### Mean nearest-neighbour distance and density of states near the Fermi level of crystals of space group Amm2 that contain arsenic, calculated

Calculated values of mean nearest-neighbour distance and density of states near the Fermi level follow for 9 crystals of space group Amm2 that contain arsenic. Method: PBEsol. Program: VASP.

```
crystal      mean nearest-neighbour distance (Å)  DOS within 0.2 eV of the Fermi level (states/eV per atom)
Al4As3N                                   2.1873                                                       0.13
InAs3Se2O4                                2.2130                                                       0.09
Al2GaInAs3N                               2.2458                                                       0.17
CrW2As2C                                  2.3144                                                       0.48
ZnCu5BiAsP2                               2.3851                                                       0.41
BSb3As4                                   2.4058                                                       0.32
Li4SiSnAs4                                2.5366                                                       0.26
TaWMoAs3                                  2.5558                                                       0.50
Mg6SnAs                                   2.8937                                                       0.38
```

The mean nearest-neighbour distance of Mg6SnAs is the largest in the set (2.8937 Å). The mean nearest-neighbour distance of Al4As3N is the smallest (2.1873 Å). In most cases, a larger mean nearest-neighbour distance goes with a higher density of states near the Fermi level. Compare Li4SiSnAs4 and CrW2As2C. Mean nearest-neighbour distance: 2.5366 Å and 2.3144 Å. Density of states near the Fermi level: 0.26 states/eV per atom and 0.48 states/eV per atom. So Li4SiSnAs4 has the larger mean nearest-neighbour distance but the lower density of states near the Fermi level. The mean nearest-neighbour distance of Li4SiSnAs4 is 2.5366 Å, close to the 2.5558 Å of TaWMoAs3. The density of states near the Fermi level is not close: 0.26 states/eV per atom for Li4SiSnAs4, 0.50 states/eV per atom for TaWMoAs3.